### Crystals of space group Amm2 that contain platinum: density and volume per atom

The table lists the density and volume per atom of 15 crystals of space group Amm2 that contain platinum, which we calculate with MACE-MPA-0 in MACE.

| crystal | density (g/cm³) | volume per atom (Å³) |
|---|---|---|
| Eu2Al5GaPt2 | 7.43 | 20.095 |
| Th2Al5Pt | 7.88 | 20.905 |
| Co3PtSi2Ge2 | 9.26 | 12.848 |
| Co3Pd2PtSi3 | 9.79 | 12.611 |
| PtRu3Si2Ge2 | 10.19 | 14.252 |
| Ni4Pt2Si3 | 10.34 | 12.654 |
| YZrPt2 | 11.32 | 20.915 |
| PdPt3Si4 | 11.62 | 14.358 |
| ScTiPt2 | 11.63 | 17.246 |
| Fe2CoPt | 11.76 | 12.905 |
| ScNbPt2 | 12.47 | 17.584 |
| La2Hg3Pt3 | 12.82 | 23.709 |
| CuPt | 14.62 | 14.683 |
| ScTaPt2 | 14.63 | 17.484 |
| MnFePdPt5 | 16.41 | 15.086 |

At 23.709 Å³, the volume per atom of La2Hg3Pt3 exceeds that of every other crystal here, and at 12.611 Å³, the volume per atom of Co3Pd2PtSi3 falls below all the rest. Sorting by the density leaves the volume per atom without any clear pattern. The study obtains each density as mean atomic mass over volume per atom, taking the mass in u and the volume in Å³ and converting to g/cm³ with a factor of 1.6605. The mean volume per atom reaches 13.345 Å³ among the 5 crystals that contain silicon and 18.061 Å³ among the rest.